For 15 sheets that contain tungsten we computed the mean nearest-neighbour distance and layer spacing with PET-OMAD-S+D3(BJ) in UPET, and the results are collected in the table.

```
crystal                            form  mean nearest-neighbour distance (Å)  layer spacing (Å)
W2MoS6                         2 layers                                2.386             5.8467
Cu2WS4                         2 layers                                2.243             4.8015
WTeS       turned 180°, S over a hollow                                2.505             6.2279
WMo2Se4S2                      2 layers                                2.448             6.0909
WMoTeSe3                       2 layers                                2.540             6.4193
W2SeS3                         3 layers                                2.409             5.9720
W2TeS3                         2 layers                                2.442             6.2573
WMo2S6                         4 layers                                2.382             5.8183
WSe2                           3 layers                                2.512             6.2374
WMoO4                          2 layers                                2.013             5.0544
W5Se4S6                        2 layers                                2.418             6.0463
WPBr                           5 layers                                2.474             6.2348
WTeSe                          2 layers                                2.578             6.6140
W2Se3S                         2 layers                                2.451             6.1760
WO2                            4 layers                                2.030             5.0319
```

A larger layer spacing is usually found in the crystals with a larger mean nearest-neighbour distance, although not in every case. Compare WTeS with W2TeS3. Although WTeS has a larger mean nearest-neighbour distance (2.505 Å versus 2.442 Å), its layer spacing is smaller (6.2279 Å versus 6.2573 Å). The largest mean nearest-neighbour distance belongs to WTeSe (2.578 Å), the smallest mean nearest-neighbour distance to WMoO4 (2.013 Å).